This table holds density and volume per atom for 9 crystals of space group I4_1/amd. The calculations used PBEsol as implemented in VASP. The mean atomic mass is not a calculated result. It follows from the formula.

\begin{tabular}{lrrr}
\hline
crystal & density (g/cm³) & mean atomic mass (u) & volume per atom (Å³) \\
\hline
Ge & 6.6 & 72.63 & 18.37 \\
YTaO4 & 6.4 & 55.64 & 14.46 \\
TcO2 & 5.9 & 43.00 & 12.10 \\
ScGaN2 & 5.7 & 35.67 & 10.45 \\
MgCuO2 & 5.2 & 29.96 & 9.49 \\
MgFe2O4 & 4.5 & 28.57 & 10.56 \\
BaSi2 & 4.3 & 64.50 & 24.89 \\
Li3InN2 & 3.9 & 27.28 & 11.47 \\
CaLi2 & 1.1 & 17.99 & 27.15 \\
\hline
\end{tabular}

Ge has the highest density, at 6.6 g/cm³. CaLi2 has the lowest density, at 1.1 g/cm³. Crystals with a higher density mostly have a higher mean atomic mass as well. Not all crystals follow this. ScGaN2 has a higher density than BaSi2, 5.7 g/cm³ against 4.3 g/cm³. Its mean atomic mass, 35.67 u, is still lower than the 64.50 u of BaSi2. For BaSi2, the volume per atom is 24.89 Å³. For ScGaN2, it is 10.45 Å³. Because density is mean atomic mass divided by volume per atom, this extra room makes BaSi2 the less dense one despite its heavier atoms.